The following table collects calculated density, transverse speed of sound, mean nearest-neighbour distance and Poisson's ratio for 9 crystals that contain copper. We obtain them with PW91 in SIESTA.

```
crystal	density (g/cm³)	transverse speed of sound (km/s)	mean nearest-neighbour distance (Å)	Poisson's ratio
Al2CuAg (Imm2)	6.1	2.483	2.67	0.34
FeCu (P4/mmm)	8.3	2.533	2.52	0.34
NiCu3 (Cu3Au type)	9.0	2.393	2.53	0.36
Cu3Pt (Cu3Au type)	12.4	2.012	2.64	0.36
Cu3Pd (Cu3Au type)	9.7	2.260	2.62	0.36
Cu3Au (Cu3Au type)	11.9	1.962	2.67	0.37
Ta2Cu (P4/mmm)	13.1	1.981	2.60	0.37
CuAg5Sn2 (Pmm2)	9.3	1.619	2.92	0.37
ZrCu (CsCl type)	7.4	2.029	2.82	0.39
```

Crystals with a higher Poisson's ratio mostly have a lower transverse speed of sound. ZrCu runs against this tendency: its Poisson's ratio is higher than that of Cu3Au (0.39 against 0.37), yet its transverse speed of sound is higher (2.029 km/s against 1.962 km/s). Of all entries, FeCu has the highest transverse speed of sound, at 2.533 km/s, and CuAg5Sn2 the lowest transverse speed of sound, at 1.619 km/s.